## Table of effective electron mass and minimum direct gap for crystals that contain oxygen

Calculations with PBEsol in VASP gave the effective electron mass and minimum direct gap of 17 crystals that contain oxygen. These values are collected in the table.

| crystal | structure | electron mass (mₑ) | minimum direct gap (eV) |
|---|---|---|---|
| TaAlSn2O6 | Fm-3m | 0.23 | 1.78 |
| HfSnPb2O6 | Fm-3m | 0.28 | 2.54 |
| Sr2SnO4 | I4/mmm | 0.35 | 3.19 |
| RbScSeO | Pmm2 | 0.42 | 0.55 |
| Ba3Zr2SnO9 | P4/mmm | 0.44 | 2.96 |
| ZrZnO3 | R3c | 0.48 | 3.67 |
| CaLi2SiO4 | I-42m | 0.49 | 5.82 |
| Mg2ZrTiO6 | I4mm | 0.51 | 3.01 |
| Zr2GeO6 | Immm | 0.51 | 1.02 |
| BaTiO3 | P4mm | 0.59 | 2.17 |
| Ba2CaTi3O9 | Cmm2 | 0.60 | 2.16 |
| Ca8Sb4H2O | I4/mmm | 0.69 | 0.77 |
| ScAsO4 | I4_1/a | 0.83 | 3.58 |
| Ca2PtO4 | Pbam | 1.00 | 1.34 |
| Ag3AsO3 | R3c | 1.21 | 2.16 |
| ZrTi2O6 | C2 | 1.23 | 3.85 |
| MgMoO4 | I4_1/amd | 1.53 | 3.68 |

For MgMoO4, the effective electron mass is 1.53 mₑ. No other crystal here reaches that. At the other end stands TaAlSn2O6, with 0.23 mₑ. Sorting by the effective electron mass does not sort the minimum direct gap in any clear way. 4 crystals in the table contain tin. Their mean effective electron mass is 0.33 mₑ. The others average 0.78 mₑ.